Crystals of space group P-43m that contain antimony: calculated mean nearest-neighbour distance, band gap and bulk modulus

This table gathers calculated values of the mean nearest-neighbour distance, band gap and bulk modulus for 12 crystals of space group P-43m that contain antimony. All of them come from PBE calculations run in VASP.

| crystal | mean nearest-neighbour distance (Å) | band gap (eV) | bulk modulus (GPa) |
|---|---|---|---|
| Li3SbS4 | 2.436 | 2.59 | 9.5 |
| Ti4Co4Sb3As | 2.504 | 1.08 | 145.1 |
| Al4SbAs3 | 2.523 | 0.72 | 61.7 |
| Ti4Co4SbAs3 | 2.445 | 1.19 | 155.5 |
| AlIn3Sb4 | 2.779 | 0.00 | 39.5 |
| Al3GaSb4 | 2.697 | 0.40 | 48.6 |
| Zr4Co4Sb3P | 2.577 | 1.04 | 140.6 |
| GaIn3Sb4 | 2.780 | 0.00 | 38.4 |
| Ga4Sb3As | 2.597 | 0.00 | 48.2 |
| Zr4Co4BiSb3 | 2.642 | 1.02 | 131.5 |
| Al4Sb3P | 2.541 | 0.78 | 55.8 |
| Li3SbTe4 | 2.792 | 0.78 | 5.8 |

Of the crystals in the table, Li3SbTe4 has the largest mean nearest-neighbour distance, at 2.792 Å, and Li3SbS4 the smallest mean nearest-neighbour distance, at 2.436 Å. In general, a larger band gap goes along with a smaller mean nearest-neighbour distance in these crystals, with some exceptions. Not every pair fits the tendency. The band gap of Li3SbTe4 (0.78 eV) is larger than that of Ga4Sb3As (0.00 eV), but the mean nearest-neighbour distance of Li3SbTe4, 2.792 Å, is larger than the 2.597 Å found for Ga4Sb3As.